## Data for crystals of space group R3m that contain palladium: maximum zone-centre phonon frequency without LO shift, elastic constant C12 and lattice parameter a

The table below lists the maximum zone-centre phonon frequency without LO shift, elastic constant C12 and lattice parameter a of 8 crystals of space group R3m that contain palladium, as calculated with EAM in LAMMPS.

```
crystal,"max. phonon at Γ, no LO shift (cm⁻¹)",C12 (GPa),a (Å)
CoNi2Pd,294.78,119.9,2.5923
Fe2Co2Pd,281.21,114.5,2.5985
Co3Ni2Pd2,298.75,122.7,2.6086
Fe2CoPd,270.92,114.4,2.6173
CoNi2Pd2,272.55,121.4,2.6411
Co2NiPd2,288.84,132.5,2.6415
Ni4PdPt2,288.66,134.0,2.6466
Ni2Pd2Pt3,250.22,174.3,2.7167
```

As a rule, the crystals with the larger lattice parameter a are also those with the higher elastic constant C12. This does not hold for Fe2CoPd and CoNi2Pd. The lattice parameter a of Fe2CoPd is larger (2.6173 Å against 2.5923 Å), but its elastic constant C12 is lower (114.4 GPa against 119.9 GPa). Ni2Pd2Pt3 is found to have the highest elastic constant C12 in the table (174.3 GPa), while Fe2CoPd has the lowest (114.4 GPa).